# Results for crystals that contain oxygen: band gaps

The table lists 9 crystals that contain oxygen with their band gaps. We calculated these values with r2SCAN, using GPAW 26.7.0. The mean atomic mass column requires no calculation. The formula alone determines it.

| crystal | structure | band gap (eV) | mean atomic mass (u) |
|---|---|---|---|
| CdSnO3 | R3c | 1.51 | 56 |
| LaNbO4 | Cmmm | 2.42 | 49 |
| BaSrZrTiO6 | P4mm | 2.30 | 46 |
| LaAlO3 | cubic perovskite | 4.02 | 43 |
| Na3BiO4 | I-42m | 2.12 | 43 |
| AlCuO2 | P6_3/mmc | 2.26 | 31 |
| V2O5 | Pmmn | 2.05 | 26 |
| VO2F | P4/mmm | 0.00 | 25 |
| ScAlO3 | P4/mbm | 2.61 | 24 |

LaAlO3 has the largest band gap in the table, at 4.02 eV. VO2F has the smallest, at 0.00 eV. No systematic dependence of the mean atomic mass on the band gap appears in these data.